For 12 crystals of three elements we ran LDA calculations in SIESTA. The table shows the resulting net spin moments per atom. We did not relax the structures with the same method. They had already been relaxed with r2SCAN. The mean atomic mass column is not computed by the method. It is fixed by the formula of each crystal.

| crystal | structure | net moment per atom (μB) | mean atomic mass (u) |
|---|---|---|---|
| MnHO2 | Pmn2_1 | 0.983 | 22.0 |
| NiCO3 | R-3c | 0.000 | 23.7 |
| TiVO4 | I4_1md | 0.167 | 27.1 |
| SrMn7O12 | Im-3 | 1.329 | 33.2 |
| Nb3VO8 | Pmmm | 0.199 | 38.1 |
| KCrS2 | R-3m | 0.750 | 38.8 |
| SrCuO2 | Cmcm | 0.000 | 45.8 |
| Zr4CrN5 | I4/m | 0.272 | 48.7 |
| Ba2NiF6 | I4/mmm | 0.222 | 49.7 |
| Ta2NiO6 | P4_2/mnm | 0.222 | 57.4 |
| CdFe6Si | R-3m | 1.575 | 59.4 |
| MnCd3Te4 | Pmm2 | 0.000 | 112.8 |

Sorting by mean atomic mass does not bring any clear order into net spin moment per atom for this set.